For this exercise we computed the band gaps of 7 crystals that contain tungsten with r2SCAN, using VASP, and collected the results in the following table. All calculations start from structures that were relaxed with PBE+D3(BJ) in a previous step. The mean atomic mass in the table is not a result of the calculations, since it follows directly from the chemical formula.

| crystal | structure | mean atomic mass (u) | band gap (eV) |
|---|---|---|---|
| W4Te7Se | Pm | 142.29 | 0.000 |
| NbReW2Se8 | P3m1 | 106.55 | 0.000 |
| ReW2MoTe8 | Pm | 139.22 | 0.000 |
| WTeSe | P3m1 | 130.14 | 0.635 |
| W2SeS3 | P-3m1 | 90.47 | 0.811 |
| WMoSe2S2 | P3m1 | 83.64 | 0.832 |
| WMoSe3S | P3m1 | 91.46 | 0.847 |

Averaged over the 3 crystals that contain sulfur, the band gap comes to 0.830 eV, compared with 0.159 eV for the rest of the table. There is a general tendency in the table for the mean atomic mass to decrease as the band gap increases. You can see an exception in WTeSe and NbReW2Se8: WTeSe has the larger band gap of the two, 0.635 eV compared with 0.000 eV, and still its mean atomic mass (130.14 u) is higher than that of NbReW2Se8 (106.55 u).